The values of distance to the site's neighbours and change in volume per atom in the table come from MACE-MPA-0 calculations in MACE 0.3.16 on 14 point defects in crystals that contain niobium.

```
crystal     crystal structure                                           defect  mean distance to neighbours (Å)  change in volume (%)
Li3NbS4                 P-43m                                         8.33% Ga                            2.393                  -3.1
Nb3Ir                   Pm-3n                       Co-doped, cell of 32 atoms                            2.865                  -0.8
TaNb2N3                  Amm2                                            20% W                            2.215                  -0.5
NbNi3                    Pmmn                       Ta-doped, cell of 32 atoms                            2.607                  -0.1
NbCo4W                  F-43m                        V-doped, cell of 24 atoms                            2.794                   0.0
Ta2NbN3                 P-6m2                        O-doped, cell of 24 atoms                            2.256                   0.2
Nb4N3                  I4/mmm                        O-doped, cell of 35 atoms                            2.281                   0.5
Nb3Ga                   Pm-3n                       Hf-doped, cell of 32 atoms                            3.049                   0.6
Nb4CoSi                P4/mcc                       Al-doped, cell of 24 atoms                            2.688                   0.8
Nb2PN                P6_3/mmc                                         12.5% Se                            2.608                   0.8
Nb4AsP3                  Pmm2  12.5% Zr, −2% biaxial strain in the (001) plane                            2.586                   1.5
TiTa2NbCo8               P3m1                                         12.5% Al                            2.397                   1.9
TaNbN2                   Imm2                        S-doped, cell of 32 atoms                            2.363                   2.6
Y2TaNbO8                   C2                                          12.5% P                            1.730                   6.1
```

At 6.1 %, the change in volume per atom of Y2TaNbO8 with 12.5% P exceeds that of every other crystal here, and at -3.1 %, the change in volume per atom of Li3NbS4 with 8.33% Ga falls below all the rest. We find no clear link between the change in volume per atom and the distance to the site's neighbours in this set. Averaged over the 5 crystals that contain tantalum, the change in volume per atom comes to 2.1 %, against 0.0 % for the rest.